The table below holds 9 crystals that contain oxygen. Its columns give the electronic permittivity, elastic constant C12 and band gap. The values come from calculations with PBEsol in VASP.

```
crystal               electronic relative permittivity  C12 (GPa)  band gap (eV)
NaTaO2 (P6_3/mmc)                                  7.4      112.5           1.35
CaPbO2 (P-6m2)                                     6.5       91.8           1.43
ScGa2InO6 (P3m1)                                   4.7      195.7           1.95
CsRbO (half-Heusler)                               4.1        7.2           1.60
SnSiO4 (I4_1/amd)                                  3.9       66.7           2.24
ZnCO3 (R-3c)                                       3.5      116.7           3.61
Mg3ZnGe2O8 (P-3m1)                                 3.4       97.2           2.80
MgAl4CdO8 (F-43m)                                  3.4      157.9           3.56
K3NaS2O8 (P-3m1)                                   2.4       25.1           5.48
```

In this table, knowing the elastic constant C12 of a crystal tells us little about its electronic permittivity. The elastic constant C12 is highest for ScGa2InO6 (195.7 GPa). It is lowest for CsRbO (7.2 GPa). Measured band gaps are usually larger than those from PBEsol.